### Calculated Young's modulus, bulk modulus and volume per atom of crystals of space group Pm that contain oxygen

For 9 crystals of space group Pm that contain oxygen we give the Young's modulus, bulk modulus and volume per atom. All values were computed with MACE-MPA-0 using MACE.

```
crystal,Young's modulus (GPa),bulk modulus (GPa),volume per atom (Å³)
Mg2Zn3CdO6,158,148.72,10.6
TiSiSn2O8,262,196.88,10.9
ZrHfSiGeO8,142,121.18,11.4
Zn3CdSn2O8,108,132.29,12.6
Mg2ZnCuO4,78,104.97,12.7
Cd2SeSO8,61,53.20,13.6
WPbO5,120,83.76,14.5
LaGd3O6,99,116.37,15.0
K2Y2SO3,77,56.06,19.3
```

On the whole, the volume per atom is smaller where the bulk modulus is higher. The tendency does not hold for LaGd3O6 and Cd2SeSO8. Although LaGd3O6 has the higher bulk modulus of the two (116.37 GPa, 53.20 GPa), its volume per atom of 15.0 Å³ is larger than the 13.6 Å³ of Cd2SeSO8.